## Table of maximum shift of a host atom and defect formation energy for point defects in crystals that contain sulfur

The table lists maximum shift of a host atom and defect formation energy for 8 point defects in crystals that contain sulfur, all calculated at the MACE-MPA-0+D3(BJ) level with MACE 0.3.16.

| crystal | crystal structure | defect | max. shift of a host atom (Å) | defect formation energy (eV) |
|---|---|---|---|---|
| Mo4Te2Se3S3 | Pm | Te-on-Se antisite (site 3 of 3), cell of 24 atoms | 0.062 | 0.72 |
| FeS2 | Pnnm | S-on-Fe antisite, cell of 24 atoms | 0.146 | 2.25 |
| Zn3CdSe2S2 | P3m1 | Zn vacancy (next to 4 Se), cell of 31 atoms | 0.167 | 2.72 |
| Ga2CS | R3m | Ga vacancy (4-fold site), cell of 27 atoms | 0.295 | 1.49 |
| KPH2SO3 | Cm | H vacancy, cell of 31 atoms | 0.310 | 1.57 |
| Cu2SO4 | Fddd | O vacancy, cell of 27 atoms | 0.343 | 2.88 |
| Sn2Se3S | P3m1 | Sn vacancy (next to 6 Se), cell of 23 atoms | 0.963 | 2.90 |
| In4TeSe2S | P3m1 | In vacancy (site 2 of 4), cell of 31 atoms | 1.522 | 2.74 |

Sorting by maximum shift of a host atom puts the crystals roughly, but not strictly, in order of rising defect formation energy. Compare the Ga vacancy in Ga2CS with the S-on-Fe antisite in FeS2. The maximum shift of a host atom of the Ga vacancy in Ga2CS is 0.295 Å, that of the S-on-Fe antisite in FeS2 0.146 Å, and yet the defect formation energy of the Ga vacancy in Ga2CS (1.49 eV) is lower than that of the S-on-Fe antisite in FeS2 (2.25 eV). The maximum shift of a host atom ranges from 0.062 Å for the Te-on-Se antisite in Mo4Te2Se3S3 to 1.522 Å for the In vacancy in In4TeSe2S.

The defects are neutral. Their energies are for atoms exchanged with the pure elements.